# Table: electron affinity, ionisation energy and band gap of films with (100) faces

We ran PBE calculations in VASP for 7 films with (100) faces. The table gives the resulting electron affinity, ionisation energy and band gap for each of them.

| crystal | crystal structure | film | electron affinity (eV) | ionisation energy (eV) | band gap (eV) |
|---|---|---|---|---|---|
| AlGa4As5(100) | I-4 | 9.1 Å | 3.6 | 4.507 | 0.9 |
| SiGe(100) | Pmma | 11.9 Å, H-capped | 3.5 | 4.522 | 1.0 |
| Al5AsP3N(100) | – | 8 Å, N at the surface | 3.9 | 5.174 | 1.3 |
| Cs2S3(100) | Cmc2_1 | 15.7 Å | 2.7 | 4.177 | 1.4 |
| HfTiO4(100) | Pmma | 3.9 Å | 4.4 | 7.117 | 2.7 |
| TiO2(100) | C2/m | 11.7 Å | 4.7 | 7.508 | 2.8 |
| ZrO2(100) | P4_2/nmc | 12.7 Å | 2.2 | 5.550 | 3.3 |

The largest band gap in the table belongs to ZrO2(100), with 3.3 eV, and the smallest to AlGa4As5(100), with 0.9 eV. Crystals with a higher ionisation energy mostly have a larger band gap as well. An exception: SiGe(100) has an ionisation energy of 4.522 eV and Cs2S3(100) one of 4.177 eV, so the ionisation energy of SiGe(100) is higher. Even so, the band gap of SiGe(100) (1.0 eV) is smaller than that of Cs2S3(100) (1.4 eV).